The table below lists the bulk modulus and Young's modulus of 8 crystals of space group Fmmm, all calculated with PET-MAD-S 1.6 in UPET.

| crystal | bulk modulus (GPa) | Young's modulus (GPa) |
|---|---|---|
| Cs2Pd3S4 | 26 | 29 |
| In2H2Cl3F | 53 | 60 |
| In2H2ClF3 | 66 | 76 |
| NbMo4 | 166 | 222 |
| AgMo4 | 174 | 119 |
| WMo2 | 193 | 271 |
| Sc2AlIn3N6 | 204 | 320 |
| NbW6 | 213 | 282 |

- The highest bulk modulus in the table belongs to NbW6, at 213 GPa, and the lowest to Cs2Pd3S4, at 26 GPa.
- As a general tendency, where the bulk modulus is higher, the Young's modulus is higher too.
- Compare AgMo4 with NbMo4: AgMo4 has the higher bulk modulus, 174 GPa as against 166 GPa, and yet its Young's modulus (119 GPa) is lower than that of NbMo4 (222 GPa).
- Taking the 3 crystals that contain molybdenum on their own, we find a mean bulk modulus of 178 GPa. For the remainder the mean is 112 GPa.